### Data set of volume per atom and density for crystals that contain copper

The volume per atom and density given here for 7 crystals that contain copper were obtained by calculation, using optB88-vdW as implemented in VASP 6.6.1. The column with the mean atomic mass is derived from the formula of each crystal rather than calculated.

\begin{tabular}{lrrr}
\hline
crystal & mean atomic mass (u) & volume per atom (Å³) & density (g/cm³) \\
\hline
Cu2O (antifluorite) & 48 & 11.4 & 6.9 \\
Al2CuRh (P3m1) & 55 & 14.4 & 6.3 \\
AlCuSe2 (R3m) & 62 & 22.5 & 4.6 \\
Cu3TeC (Pmmm) & 66 & 15.7 & 7.0 \\
Cu3GeTe (Pmmm) & 78 & 19.7 & 6.6 \\
HfAlCu (half-Heusler) & 90 & 17.9 & 8.3 \\
InCuTe2 (I-42d) & 108 & 31.1 & 5.8 \\
\hline
\end{tabular}

InCuTe2 has the largest volume per atom in this set, 31.1 Å³, while Cu2O has the smallest, 11.4 Å³. Crystals with a higher mean atomic mass mostly have a larger volume per atom as well, though not in every case. HfAlCu and AlCuSe2 go against this tendency. The mean atomic mass of HfAlCu (90 u) is higher than that of AlCuSe2 (62 u), yet its volume per atom (17.9 Å³) is smaller than the volume per atom of AlCuSe2 (22.5 Å³). If the table is split into the 3 crystals that contain tellurium and the rest, the mean volume per atom is 22.2 Å³ for the first group and 16.6 Å³ for the second.